### Volume per atom, maximum zone-centre phonon frequency without LO shift and elastic constant C12 of crystals of space group I4/mmm

For 11 crystals of space group I4/mmm, the volume per atom, maximum zone-centre phonon frequency without LO shift and elastic constant C12 were calculated with SevenNet-0 in SevenNet and are given in the table.

```
crystal	volume per atom (Å³)	max. phonon at Γ, no LO shift (cm⁻¹)	C12 (GPa)
Nb2Au3	17.912	220.1	179.10
Ni5Au3	13.707	218.7	151.91
ZrCo2Si6	15.033	381.3	120.52
Fe2Ni5Ir	11.518	265.1	97.24
TiAl2Co	13.963	314.3	91.99
Sc2SO2	14.211	599.7	66.12
Y2CuS4	20.381	442.8	50.01
In3Sb2P	26.694	234.2	49.74
Ba4SrO5	21.252	364.3	46.17
Ba4CaO5	20.680	432.0	42.31
Cs2Sn2BrCl5	36.663	242.2	21.40
```

- A tendency is seen for the elastic constant C12 to be lower in crystals whose volume per atom is larger.
- This does not hold for Nb2Au3 and Fe2Ni5Ir. The volume per atom of Nb2Au3 is larger, 17.912 Å³ against 11.518 Å³, while its elastic constant C12 is higher, 179.10 GPa against 97.24 GPa.
- An elastic constant C12 of 179.10 GPa is calculated for Nb2Au3, the highest value in the table. The lowest, 21.40 GPa, belongs to Cs2Sn2BrCl5.
- For the 3 crystals that contain oxygen, the elastic constant C12 averages 51.53 GPa. The remaining crystals average 95.24 GPa.